For 6 crystals of space group I-42m, the band gap, mean nearest-neighbour distance and net spin moment per atom were calculated with PBE. The calculations were run in GPAW, and the results are collected in the table below. The band gaps obtained with PBE usually fall below the measured ones.

| crystal | band gap (eV) | mean nearest-neighbour distance (Å) | net moment per atom (μB) |
|---|---|---|---|
| NaMn2InTe4 | 1.08 | 2.7724 | 0.0 |
| Mn2InCuTe4 | 0.79 | 2.6599 | 0.0 |
| FeCu2SnSe4 | 0.00 | 2.4551 | 0.5 |
| NaMn2InS4 | 1.56 | 2.4506 | 0.0 |
| Ga2NiSe4 | 0.00 | 2.4000 | 0.3 |
| YTiAl2O6 | 0.00 | 1.9516 | 0.1 |

Where the band gap is larger, the net spin moment per atom is mostly smaller. Among the 3 entries that contain indium, the mean band gap is 1.14 eV. Among the other entries, it is 0.00 eV.